# Table of density and lattice parameter a for crystals of space group Pm-3n that contain tantalum

For 12 crystals of space group Pm-3n that contain tantalum, the density and lattice parameter a were calculated with PET-OMat-S in UPET 0.3.1 and collected in the table below. The mean atomic mass in the table was not a result of the calculations but followed from the formula.

| crystal | density (g/cm³) | mean atomic mass (u) | a (Å) |
|---|---|---|---|
| Ta3Si | 14.045 | 142.73 | 5.13 |
| TaGe3 | 9.649 | 99.71 | 5.16 |
| LiTa3 | 13.273 | 137.45 | 5.16 |
| Ta3Ge | 14.686 | 153.87 | 5.18 |
| Ta3Ga | 14.481 | 153.14 | 5.20 |
| Ta3Al | 13.435 | 142.46 | 5.20 |
| Ta3Au | 17.131 | 184.95 | 5.23 |
| Ta3Ag | 15.008 | 162.68 | 5.24 |
| Ta | 16.154 | 180.95 | 5.30 |
| Ta3Sb | 14.734 | 166.15 | 5.31 |
| Ta3Sn | 14.575 | 165.39 | 5.32 |
| Ta3Pb | 16.084 | 187.51 | 5.37 |

The lattice parameter a was largest for Ta3Pb and smallest for Ta3Si, with values of 5.37 Å and 5.13 Å. A larger lattice parameter a tended to go with a higher mean atomic mass in this table. Not every pair followed it. Ta3Sn had a larger lattice parameter a than Ta3Au (5.32 Å against 5.23 Å), but a mean atomic mass of 165.39 u, which was lower than the 184.95 u of Ta3Au. Along Ta3Si 5.13 Å, Ta3Ge 5.18 Å, Ta3Sn 5.32 Å, Ta3Pb 5.37 Å, one element moved down its group while the others stayed the same, and each step raised the lattice parameter a.